We compute the surface energy and mean nearest-neighbour distance of 16 films with (010) faces with MACE-MPA-0, using MACE, and collect the results in the table.

```
crystal          crystal structure    film  surface energy (J/m²)  mean nearest-neighbour distance (Å)
CsBaI3(010)                   Pnma   5.2 Å                    0.1                                 3.46
AlGaInSb3(010)                Imm2   8.9 Å                    0.4                                 2.71
Pd3Ir(010)                  P2_1/m   7.7 Å                    1.9                                 2.66
TiSi(010)                     Cmmm  10.5 Å                    1.2                                 2.61
W2MoSi6(010)                  Fmmm  11.8 Å                    2.2                                 2.57
TiNi2Pt2Mo(010)                 Cm   6.8 Å                    2.2                                 2.55
CrWSi2Ge2(010)                Amm2   9.1 Å                    1.4                                 2.55
YScInN3(010)                  Imm2   7.1 Å                    1.0                                 2.29
Fe2SbAsS2(010)                  Pc  11.6 Å                    0.8                                 2.25
Mg3Zn2O5(010)                 Immm   4.3 Å                    0.7                                 2.13
LiPbIO(010)                   C2/m   4.1 Å                    0.2                                 2.12
ZrHfO4(010)                   Pmmn   5.3 Å                    1.6                                 2.11
Nb2Cr2CN(010)               P2_1/m   4.6 Å                    2.7                                 1.98
HfTiO4(010)                 P2_1/m   5.5 Å                    0.9                                 1.87
SnSiO4(010)                   Cmmm  16.3 Å                    1.1                                 1.86
SiO2(010)                       Cc  13.1 Å                    1.7                                 1.59
```

The mean nearest-neighbour distance does not follow the surface energy in any clear way here. The surface energy ranges from 0.1 J/m² for CsBaI3(010) to 2.7 J/m² for Nb2Cr2CN(010).